**Point defects in crystals that contain phosphorus: distance to the site's neighbours and change in volume per atom**

The table holds calculated distance to the site's neighbours and change in volume per atom. It covers 15 point defects in crystals that contain phosphorus. The method is PET-OMat-S, and the program is UPET 0.3.1.

\begin{tabular}{lrrrr}
\hline
crystal & crystal structure & defect & mean distance to neighbours (Å) & change in volume (\%) \\
\hline
B3PN2 & Cm & O-doped, cell of 36 atoms & 1.79 & 1.460 \\
Ga2BP3 & Cc & S-doped, cell of 36 atoms & 2.03 & 0.135 \\
Al2Ga3InP6 & P3m1 & 16.7\% Si & 2.33 & -0.561 \\
CdGeP2 & I-42d & Nb-doped, cell of 32 atoms & 2.41 & 0.968 \\
Al3Ga3As4P2 & P3m1 & Ti-doped, cell of 36 atoms & 2.46 & 0.530 \\
SrCuP & P6\_3/mmc & As-doped, cell of 24 atoms & 2.47 & 1.130 \\
GaP & zinc blende & Sb-doped, cell of 54 atoms & 2.57 & 1.424 \\
AlGa2As2P & P3m1 & Sn-doped, cell of 24 atoms & 2.60 & 2.242 \\
Al2In3P5 & R3m & Sn-doped, cell of 30 atoms & 2.61 & 1.856 \\
Al3In5As4P4 & Cm & Sn-doped, cell of 32 atoms & 2.62 & 0.238 \\
In4AsP3 & Pm & Ge-doped, cell of 32 atoms & 2.62 & 0.961 \\
Al2SbP & Pmm2 & Cd-doped, cell of 24 atoms & 2.63 & 1.575 \\
Ga2SbP & P3m1 & Mg-doped, cell of 36 atoms & 2.64 & 0.372 \\
ZrP2 & Pnma & Hf-doped, cell of 24 atoms & 2.72 & -0.317 \\
Ca2SnPCl3 & P4/mmm & S-doped, cell of 28 atoms & 2.96 & 1.538 \\
\hline
\end{tabular}

Knowing the change in volume per atom of a crystal here says little about its distance to the site's neighbours. The change in volume per atom ranges from −0.561 % for Al2Ga3InP6 with 16.7% Si to 2.242 % for Sn-doped AlGa2As2P.